**Crystals of space group Pmn2_1 that contain nitrogen: lattice parameter b, lattice parameter a and band gap**

The table below lists the lattice parameter b, lattice parameter a and band gap of 7 crystals of space group Pmn2_1 that contain nitrogen. All values were calculated with PBEsol in the unnamed code.

| crystal | b (Å) | a (Å) | band gap (eV) |
|---|---|---|---|
| TiWN | 5.19 | 2.920 | 0.00 |
| HfTiN | 5.15 | 3.119 | 0.00 |
| ZrTiN | 5.15 | 3.143 | 0.00 |
| ZrHfN | 5.41 | 3.244 | 0.00 |
| InAlN2 | 5.84 | 3.296 | 1.06 |
| Ga2PN | 6.16 | 3.483 | 0.00 |
| In2PN | 6.75 | 3.793 | 0.00 |

The lattice parameter a and the lattice parameter b tend to go together in this table: a larger lattice parameter a usually comes with a larger lattice parameter b. Compare ZrTiN with TiWN. Although ZrTiN has the larger lattice parameter a (3.143 Å versus 2.920 Å), its lattice parameter b of 5.15 Å is smaller than the 5.19 Å of TiWN.

Of all the crystals listed, In2PN has the largest lattice parameter a, at 3.793 Å. The smallest value belongs to TiWN, at 2.920 Å. The mean lattice parameter a is 3.061 Å for the 3 crystals that contain titanium and 3.454 Å for all others.